Calculations with PBE in VASP 6.6.1 gave longitudinal speed of sound and effective electron mass for 11 crystals that contain selenium, as tabulated below. Mean atomic mass is taken from the formula and is not an output of the calculations.

```
crystal      structure  mean atomic mass (u)  longitudinal speed of sound (km/s)  electron mass (mₑ)
Mg6Te3Se2S       P-62m                  59.9                               4.453               0.324
GaCuSeS             Cc                  61.1                               4.745               0.071
Mg2TeSe         P4/mmm                  63.8                               4.725               0.236
Mg4Te3Se          P3m1                  69.9                               3.849               0.202
Be2Cd2TeSe3       Pmm2                  75.9                               4.102               0.133
MgZn2HgSe4        Pmm2                  83.9                               3.775               0.081
ScInCdSe4         P222                  84.0                               3.008               0.273
MgCd4Se5           R3m                  86.9                               3.639               0.080
Be2Cd2Te3Se        R3m                  88.1                               3.752               0.126
ZnCd3Te2Se2       Cmm2                 102.0                               3.412               0.052
HfSnTe2Se2          C2                 118.4                               1.682               0.592
```

The table shows a tendency for mean atomic mass to be lower where longitudinal speed of sound is higher. Be2Cd2Te3Se and ScInCdSe4 do not fit this pattern. Longitudinal speed of sound is higher for Be2Cd2Te3Se (3.752 km/s against 3.008 km/s), while its mean atomic mass is higher (88.1 u against 84.0 u). Values of longitudinal speed of sound range from 1.682 km/s for HfSnTe2Se2 to 4.745 km/s for GaCuSeS.